We calculated the mean nearest-neighbour distance and density of states near the Fermi level of 14 crystals of space group P6_3/mmc that contain silicon with PBEsol, using the unnamed plane-wave code, and collect the results in the table below. The mean atomic mass listed in the table is not a calculated quantity but follows directly from the chemical formula.

\begin{tabular}{lrrr}
\hline
crystal & mean nearest-neighbour distance (Å) & mean atomic mass (u) & DOS within 0.2 eV of the Fermi level (states/eV per atom) \\
\hline
Re2Si & 2.5171 & 133.5 & 0.94 \\
LaRuSi & 2.6450 & 89.4 & 0.71 \\
LaSiGe & 2.7182 & 79.9 & 0.72 \\
Zr2RuSi & 2.7091 & 77.9 & 0.76 \\
Co3Si & 2.4083 & 51.2 & 1.11 \\
Co2Si & 2.2855 & 48.7 & 0.88 \\
Ni2Si & 2.3083 & 48.5 & 0.56 \\
Mn3Si & 2.4703 & 48.2 & 1.40 \\
MnNiSi & 2.3437 & 47.2 & 0.60 \\
Fe2Si & 2.3208 & 46.6 & 0.99 \\
V2Si & 2.4453 & 43.3 & 1.12 \\
Sc2Si & 2.7736 & 39.3 & 1.26 \\
NaCuSi & 2.5647 & 38.2 & 0.55 \\
MnAl2Si & 2.4533 & 34.2 & 0.44 \\
\hline
\end{tabular}

No systematic correlation between the density of states near the Fermi level and the mean atomic mass is apparent in these data. Among the crystals considered, Mn3Si has the highest density of states near the Fermi level (1.40 states/eV per atom), whereas MnAl2Si has the lowest density of states near the Fermi level (0.44 states/eV per atom).